The table below lists the surface energy, minimum direct gap and electron affinity of 12 films that contain scandium, calculated with PBEsol in Quantum ESPRESSO.

```
crystal           crystal structure    film  surface energy (J/m²)  minimum direct gap (eV)  electron affinity (eV)
ScInN2(10-10)                  R-3m   3.7 Å                   1.77                      0.4                   4.005
Sc3Al2N5(110)                  C2/m  11.6 Å                   2.82                      0.8                   3.984
ScCoTe(110)            half-Heusler   4.2 Å                   1.32                      0.2                   3.312
Sc3AlN4(010)                   C2/m   4.6 Å                   3.08                      0.4                   3.286
Sc4InN5(110)                 I4/mmm   9.0 Å                   1.21                      0.8                   3.063
ScAl2InN4(110)                 Imma   8.7 Å                   1.10                      1.5                   2.944
Sc2AlN3(001)                   Immm  18.3 Å                   2.83                      0.7                   2.796
Y2ScAlN4(010)                  C2/m   4.9 Å                   2.45                      0.6                   2.736
YScAlN3(11-20)                 P3m1   8.0 Å                   2.28                      0.9                   2.521
YScN2(010)                     C2/m   6.6 Å                   2.26                      1.1                   2.173
La2ScAlO6(11-20)                R-3   5.6 Å                   1.12                      3.9                   2.057
Y2ScAlO6(11-20)               P-6m2   7.0 Å                   1.13                      3.2                   1.921
```

Minimum direct gap ranges from 0.2 eV for ScCoTe(110) up to 3.9 eV for La2ScAlO6(11-20). By and large, minimum direct gap decreases as electron affinity increases across these crystals.

One exception: Sc3Al2N5(110) has the larger electron affinity (3.984 eV against 2.736 eV for Y2ScAlN4(010)), yet its minimum direct gap (0.8 eV) is larger than that of Y2ScAlN4(010) (0.6 eV). For the 9 entries that contain nitrogen, the mean minimum direct gap comes to 0.8 eV. For the rest it is 2.4 eV.